Crystals of space group F-43m that contain selenium: elastic constant C11 and minimum optical phonon frequency

For 15 crystals of space group F-43m that contain selenium I ran PET-OMat-S calculations in UPET 0.3.1. The table shows the resulting elastic constant C11 and minimum optical phonon frequency. The mean atomic mass in the table is taken from the formula and is not a calculation result.

```json
[
  {"crystal": "LiAlCo4Se8", "C11 (GPa)": 95, "min. optical phonon at Γ (cm⁻¹)": 98.0, "mean atomic mass (u)": 64},
  {"crystal": "AlNi4CuSe8", "C11 (GPa)": 108, "min. optical phonon at Γ (cm⁻¹)": 89.5, "mean atomic mass (u)": 68},
  {"crystal": "AlMo4Se8", "C11 (GPa)": 124, "min. optical phonon at Γ (cm⁻¹)": 87.4, "mean atomic mass (u)": 80},
  {"crystal": "InMo4Se8", "C11 (GPa)": 106, "min. optical phonon at Γ (cm⁻¹)": 83.7, "mean atomic mass (u)": 87},
  {"crystal": "LiScCo4Se8", "C11 (GPa)": 74, "min. optical phonon at Γ (cm⁻¹)": 83.3, "mean atomic mass (u)": 66},
  {"crystal": "Ti4AlCuSe8", "C11 (GPa)": 106, "min. optical phonon at Γ (cm⁻¹)": 80.9, "mean atomic mass (u)": 65},
  {"crystal": "LiInCo4Se8", "C11 (GPa)": 79, "min. optical phonon at Γ (cm⁻¹)": 80.4, "mean atomic mass (u)": 71},
  {"crystal": "Mn4AlCuSe8", "C11 (GPa)": 81, "min. optical phonon at Γ (cm⁻¹)": 73.3, "mean atomic mass (u)": 67},
  {"crystal": "Sc4MnZnSe8", "C11 (GPa)": 83, "min. optical phonon at Γ (cm⁻¹)": 65.3, "mean atomic mass (u)": 67},
  {"crystal": "MgSc4CdSe8", "C11 (GPa)": 74, "min. optical phonon at Γ (cm⁻¹)": 63.8, "mean atomic mass (u)": 68},
  {"crystal": "MgSc4MnSe8", "C11 (GPa)": 75, "min. optical phonon at Γ (cm⁻¹)": 63.2, "mean atomic mass (u)": 64},
  {"crystal": "CaMgSc4Se8", "C11 (GPa)": 61, "min. optical phonon at Γ (cm⁻¹)": 59.4, "mean atomic mass (u)": 63},
  {"crystal": "MnAl4HgSe8", "C11 (GPa)": 82, "min. optical phonon at Γ (cm⁻¹)": 54.9, "mean atomic mass (u)": 71},
  {"crystal": "VAl4HgSe8", "C11 (GPa)": 82, "min. optical phonon at Γ (cm⁻¹)": 54.0, "mean atomic mass (u)": 71},
  {"crystal": "Al4GaHgSe8", "C11 (GPa)": 72, "min. optical phonon at Γ (cm⁻¹)": 52.2, "mean atomic mass (u)": 72}
]
```

I see a tendency for a higher elastic constant C11 to come with a higher minimum optical phonon frequency, with a few entries that don't follow it. One case that doesn't fit is MnAl4HgSe8 compared with LiScCo4Se8. The elastic constant C11 of MnAl4HgSe8 is 82 GPa and that of LiScCo4Se8 is 74 GPa, but the minimum optical phonon frequency of MnAl4HgSe8 (54.9 cm⁻¹) is lower than the 83.3 cm⁻¹ of LiScCo4Se8. I get a mean elastic constant C11 of 70 GPa for the 3 crystals that contain magnesium and 91 GPa for all others. LiScCo4Se8 and MgSc4MnSe8 are a good example that a similar elastic constant C11 doesn't mean a similar minimum optical phonon frequency. The elastic constant C11 values are 74 GPa and 75 GPa, the minimum optical phonon frequency values 83.3 cm⁻¹ and 63.2 cm⁻¹. Calculations of this kind don't tell you whether all of these crystals can actually be made, and some of them exist only on paper.